Films that contain silicon: calculated work function and density of states near the Fermi level

The following values of work function and density of states near the Fermi level for 8 films that contain silicon are calculated, not measured. The calculations used BLYP as implemented in SIESTA 5.4.2. All structures used here had previously been relaxed with r2SCAN.

| crystal | crystal structure | film | work function (eV) | DOS within 0.2 eV of the Fermi level (states/eV per atom) |
|---|---|---|---|---|
| Si6GeC(11-20) | R3m | 7.4 Å | 4.5 | 0.2 |
| NiSi(001) | P2_13 | 11.2 Å | 4.2 | 0.3 |
| CoNi3Si4(110) | Pmc2_1 | 8.5 Å | 4.1 | 0.4 |
| Pd2SiGe(010) | Pmc2_1 | 6.2 Å | 3.9 | 0.4 |
| Sc2AlSi2(100) | P4/mbm | 13.1 Å | 2.8 | 0.5 |
| BaSi(100) | Cmcm | 9.9 Å | 0.8 | 0.7 |
| TiTaSi2(11-20) | R-3m | 7.1 Å | 4.0 | 0.8 |
| VMo4Si2Ge(101) | I4/mcm | 6.5 Å | 3.7 | 0.8 |

The density of states near the Fermi level and the work function tend to move in opposite directions across the table. Compare TiTaSi2(11-20) and Sc2AlSi2(100): the work function is larger for TiTaSi2(11-20) (4.0 eV as opposed to 2.8 eV), yet the density of states near the Fermi level of TiTaSi2(11-20) is higher, at 0.8 states/eV per atom against 0.5 states/eV per atom. In terms of work function, Si6GeC(11-20) comes top with 4.5 eV and BaSi(100) bottom with 0.8 eV.